Computed work function, mean nearest-neighbour distance, energy above the bulk and layer spacing of sheets that contain selenium

This table gives calculated values of the work function, mean nearest-neighbour distance, energy above the bulk and layer spacing for 7 sheets that contain selenium. All values come from PBE+D3(BJ) calculations run in GPAW.

```
crystal         form  work function (eV)  mean nearest-neighbour distance (Å)  energy above the bulk (J/m²)  layer spacing (Å)
MoSnSe3S    2 layers                 5.3                                 2.53                           0.5               6.01
HfTiSe2S2   3 layers                 5.5                                 2.50                           0.5               5.85
ZrHfTiSe6   2 layers                 5.3                                 2.60                           0.5               6.02
ZrHf2TaSe8  2 layers                 5.0                                 2.64                           0.5               6.10
Ta2PdSe2S4  2 layers                 5.5                                 2.44                           0.5               5.84
TiTaSe2S2   2 layers                 5.1                                 2.48                           0.6               5.91
NiSe        4 layers                 4.8                                 2.35                           0.9               5.18
```

As a tendency, a crystal with a larger layer spacing also has a larger mean nearest-neighbour distance. One exception is TiTaSe2S2, whose layer spacing of 5.91 Å is larger than the 5.85 Å of HfTiSe2S2, whilst its mean nearest-neighbour distance, 2.48 Å, is smaller than 2.50 Å.